Computed band gaps for a set of crystals that contain zinc

For 11 crystals that contain zinc, the band gaps were calculated with PBEsol, using SIESTA 5.4.2. The table collects the results. The geometries are those obtained by relaxing each crystal with PBE. The mean atomic mass in the table follows from the formula alone and needs no calculation.

| crystal | band gap (eV) | mean atomic mass (u) |
|---|---|---|
| ZnNiSn8 (C222) | 0.0 | 107.4 |
| MgZn4Te4Se (Imm2) | 1.2 | 87.5 |
| MgZnCd2Se4 (Pm) | 1.0 | 78.8 |
| CaZnPt3O8 (R3m) | 1.3 | 63.0 |
| Zr3TiZnAl3 (Pm) | 0.0 | 58.5 |
| ZnGeP2 (R3m) | 0.0 | 50.0 |
| Mg2ZnHgO4 (Amm2) | 0.7 | 47.3 |
| Zn4GaInO7 (P6_3/mmc) | 1.0 | 42.9 |
| ZnAlInO4 (R3m) | 1.8 | 38.7 |
| MgZnO2 (Pmc2_1) | 2.0 | 30.4 |
| ZnGeH6 (Imma) | 0.0 | 18.0 |

Among the 5 crystals that contain oxygen, the mean band gap is 1.4 eV. The other crystals give a mean of 0.4 eV. In this table, the band gap and the mean atomic mass show no clear relation.

Not all of these crystals are necessarily accessible. Calculations like these cannot decide that, and some structures exist only on paper.